The table below lists the mean nearest-neighbour distance, maximum atomic spin moment and electron affinity of 6 sheets that contain nickel, all calculated with r2SCAN+rVV10 in the unnamed plane-wave code.

| crystal | mean nearest-neighbour distance (Å) | max. spin moment of an atom (μB) | electron affinity (eV) |
|---|---|---|---|
| NiBr2 | 2.537 | 1.5 | 4.787 |
| NiCl2 | 2.389 | 1.6 | 4.920 |
| MgNiCl4 | 2.421 | 1.6 | 5.056 |
| NiHgCl4 | 2.455 | 1.6 | 5.070 |
| CdNiCl4 | 2.451 | 1.6 | 5.082 |
| MnNiCl4 | 2.428 | 4.4 | 5.096 |

MnNiCl4 has the largest electron affinity in the table at 5.096 eV, and NiBr2 the smallest at 4.787 eV. Maximum atomic spin moment and electron affinity tend to move together here. The crystals with a larger maximum atomic spin moment mostly show a larger electron affinity.